# Fermi velocity and density of states near the Fermi level of crystals of space group P4/mmm

The table below covers 17 crystals of space group P4/mmm. The Fermi velocity and density of states near the Fermi level in it were calculated with LDA (VWN), using FLEUR. The structures weren't relaxed again. They had been relaxed with PBEsol before. The mean atomic mass is set by the formula alone, and the calculations don't enter into it.

| crystal | mean atomic mass (u) | mean Fermi velocity (×10⁵ m/s) | DOS within 0.2 eV of the Fermi level (states/eV per atom) |
|---|---|---|---|
| LaMnAu2 | 147 | 4.3 | 0.678 |
| HgPbTeS | 142 | 6.7 | 0.354 |
| FePdPt2 | 138 | 2.7 | 1.246 |
| CuIr | 128 | 3.5 | 1.480 |
| MnPt | 125 | 4.2 | 0.767 |
| LaMnAg2 | 102 | 3.9 | 0.766 |
| Zn2CoAu | 97 | 4.1 | 0.484 |
| Hf2CN | 96 | 8.9 | 0.222 |
| LaMnCu2 | 80 | 4.0 | 0.742 |
| NiMo | 77 | 4.0 | 1.042 |
| HfNbN2 | 75 | 8.8 | 0.417 |
| CdSnS2 | 74 | 7.5 | 0.180 |
| Al2NiRu | 53 | 5.4 | 0.347 |
| ZrNbCN | 53 | 7.9 | 0.358 |
| ZrVSiC | 46 | 3.2 | 0.584 |
| TiNbN2 | 42 | 8.4 | 0.432 |
| Ti2CN | 30 | 6.1 | 0.309 |

Now compare density of states near the Fermi level with Fermi velocity: crystals with a higher density of states near the Fermi level mostly have a lower Fermi velocity. Against the trend, MnPt has a higher density of states near the Fermi level than ZrVSiC, 0.767 states/eV per atom against 0.584 states/eV per atom, and a Fermi velocity that is higher, 4.2 ×10⁵ m/s against 3.2 ×10⁵ m/s. For Fermi velocity, the two ends are Hf2CN at 8.9 ×10⁵ m/s and FePdPt2 at 2.7 ×10⁵ m/s.